### Maximum shift of a host atom and defect formation energy of silicon vacancies

SevenNet-0 calculations performed in SevenNet 0.13.0 provide the maximum shift of a host atom and defect formation energy of the 13 silicon vacancies collected here.

| crystal | crystal structure | defect | max. shift of a host atom (Å) | defect formation energy (eV) |
|---|---|---|---|---|
| Si5GeN8 | Pm | Si vacancy (site 2 of 5), cell of 27 atoms | 0.114 | 11.024 |
| SiGe | C2/m | Si vacancy (site 2 of 3), cell of 35 atoms | 0.372 | 2.138 |
| ZrHfSi2O8 | I-4m2 | Si vacancy (site 2 of 2), cell of 35 atoms | 0.149 | 14.121 |
| LaSi | Pnma | Si vacancy, cell of 31 atoms | 0.114 | 1.617 |
| MoSiC2 | R3m | Si vacancy, cell of 27 atoms | 0.518 | 4.891 |
| Si2Sn3 | R-3m | Si vacancy (next to 4 Sn), cell of 29 atoms | 1.849 | 0.194 |
| Si2GeN4 | P2_1/m | Si vacancy (site 2 of 2), cell of 27 atoms | 0.318 | 11.020 |
| NbSi2 | P6_222 | Si vacancy, cell of 26 atoms | 0.134 | 0.605 |
| SrSi2 | I4_1/amd | Si vacancy, cell of 29 atoms | 0.115 | -0.281 |
| CoNiSi4 | P4/mmm | Si vacancy, cell of 23 atoms | 0.124 | 0.807 |
| HfCo2Si2 | I4/mmm | Si vacancy, −1.5% biaxial strain in the (001) plane, cell of 24 atoms | 0.186 | 2.752 |
| PdPt3Si4 | Pm | Si vacancy (site 1 of 4), cell of 31 atoms | 0.151 | 0.579 |
| Si7Ge | Pm | Si vacancy (site 3 of 7), cell of 31 atoms | 0.271 | 1.999 |

The Si vacancy in ZrHfSi2O8 and the Si vacancy in SrSi2 mark the two ends of the defect formation energy range, at 14.121 eV and -0.281 eV respectively. Maximum shift of a host atom and defect formation energy do not appear to be related in any clear way here. The Si vacancy in Si5GeN8 and the Si vacancy in SrSi2 have nearly the same maximum shift of a host atom (0.114 Å and 0.115 Å) but clearly different defect formation energies (11.024 eV and -0.281 eV). The pure elements serve as the reference for the exchanged atoms, and all defects are neutral.